Calculated densities of states near the Fermi level of crystals that contain ruthenium

For 9 crystals that contain ruthenium, the densities of states near the Fermi level given here were obtained from SCAN calculations carried out with VASP. The calculations start from structures that had already been relaxed with PBEsol. The mean atomic mass needs no calculation of the crystal and is obtained from the formula alone.

| crystal | structure | DOS within 0.2 eV of the Fermi level (states/eV per atom) | mean atomic mass (u) |
|---|---|---|---|
| Ru2Pb2O5 | P4/mmm | 0.670 | 77 |
| Ca2ZrRuO6 | Fm-3m | 0.577 | 37 |
| Fe2CoRu | P4/mmm | 0.652 | 68 |
| Sr2HfRuO6 | I4/m | 0.714 | 55 |
| RhRu7 | Amm2 | 0.781 | 101 |
| TiRuS4 | Cmmm | 0.547 | 46 |
| TiRu2 | Cmmm | 1.103 | 83 |
| CoNiRuGe6 | P3m1 | 0.425 | 73 |
| Ru3Sn2 | R-3m | 0.738 | 108 |

- Among the entries, TiRu2 has the highest density of states near the Fermi level at 1.103 states/eV per atom, while CoNiRuGe6 has the lowest, at 0.425 states/eV per atom.
- There is a general tendency for the mean atomic mass to be higher in crystals whose density of states near the Fermi level is higher.
- Ca2ZrRuO6 and CoNiRuGe6 go against this: Ca2ZrRuO6 has the higher density of states near the Fermi level of the two (0.577 states/eV per atom against 0.425 states/eV per atom), yet its mean atomic mass is lower (37 u against 73 u).

Some of the crystals considered here exist only on paper, and calculations of this kind cannot tell whether all of them can be made.